## Table of calculated effective hole mass, minimum direct gap and volume per atom for crystals that contain magnesium

Calculations with PBEsol in SIESTA 5.4.2 were carried out for 12 crystals that contain magnesium. The table gives the resulting effective hole mass, minimum direct gap and volume per atom.

| crystal | structure | hole mass (mₑ) | minimum direct gap (eV) | volume per atom (Å³) |
|---|---|---|---|---|
| Mg3ZnSi2O8 | R-3m | 1.4 | 3.624 | 9.554 |
| Mg2ZnO3 | C2/m | 1.3 | 3.339 | 9.561 |
| Mg5Se2S3 | R3m | 0.7 | 2.633 | 24.482 |
| Mg6ZnS7 | R-3m | 0.8 | 2.278 | 17.414 |
| Mg4SnSe3S2 | R-3m | 0.7 | 1.730 | 20.797 |
| MgZnTe2 | P3m1 | 0.3 | 1.720 | 30.550 |
| Mg2Cd3SeS4 | R3m | 0.5 | 1.679 | 24.841 |
| Mg4SnTeSe4 | R3m | 0.6 | 1.399 | 23.008 |
| MgZn2CdTe4 | Pm | 0.3 | 1.258 | 30.601 |
| Mg2AlAuTe4 | I-42m | 0.3 | 1.244 | 31.987 |
| MgGeSeS | R3m | 0.6 | 1.133 | 20.484 |
| Mg3Cd2Te2Se3 | R3m | 0.3 | 0.640 | 29.944 |

- The minimum direct gap ranges from 0.640 eV for Mg3Cd2Te2Se3 to 3.624 eV for Mg3ZnSi2O8.
- A larger effective hole mass mostly goes together with a larger minimum direct gap in this table.
- Not every pair follows the trend, however. MgGeSeS has a larger effective hole mass than MgZnTe2, with 0.6 mₑ compared with 0.3 mₑ, but its minimum direct gap of 1.133 eV is smaller than the 1.720 eV of MgZnTe2.
- Averaged over the 5 crystals that contain tellurium, the minimum direct gap is 1.252 eV. For the others, the average is 2.345 eV.